This table holds the change in volume per atom and gap between filled and empty levels that I calculated for 11 point defects in crystals that contain rubidium. The calculations were done with r2SCAN in VASP 6.6.1.

```
crystal	crystal structure	defect	change in volume (%)	gap between filled and empty levels (eV)
RbLaS2	R-3m	Y-doped, cell of 28 atoms	-1.62	2.957
RbYS2	R-3m	Cs-doped, cell of 28 atoms	1.11	2.715
Rb2ZnNiCl6	P-3m1	K-doped, cell of 30 atoms	-0.71	2.454
Rb3NbO8	I-42m	N-doped, cell of 24 atoms	1.03	2.105
Rb2PbCl6	Fm-3m	Zr-doped, cell of 36 atoms	-0.70	1.808
RbSn2AsBr2	P-6m2	Cl-doped, cell of 24 atoms	-1.05	0.194
CsRbAgSbCl6	F-43m	Ge-doped, cell of 40 atoms	-2.57	0.000
RbK2Cl3	Immm	10% Ba	3.61	0.000
RbZn4As3	P4/mmm	O-doped, cell of 32 atoms	-0.92	0.000
RbAu	CsCl type	Hg-doped, cell of 32 atoms	0.71	0.000
RbPb2PBr2	P-6m2	S-doped, cell of 24 atoms	0.37	0.000
```

The largest change in volume per atom in the table belongs to RbK2Cl3 with 10% Ba (3.61 %), the smallest to Ge-doped CsRbAgSbCl6 (-2.57 %). Comparing the change in volume per atom with the gap between filled and empty levels, I find no consistent pattern.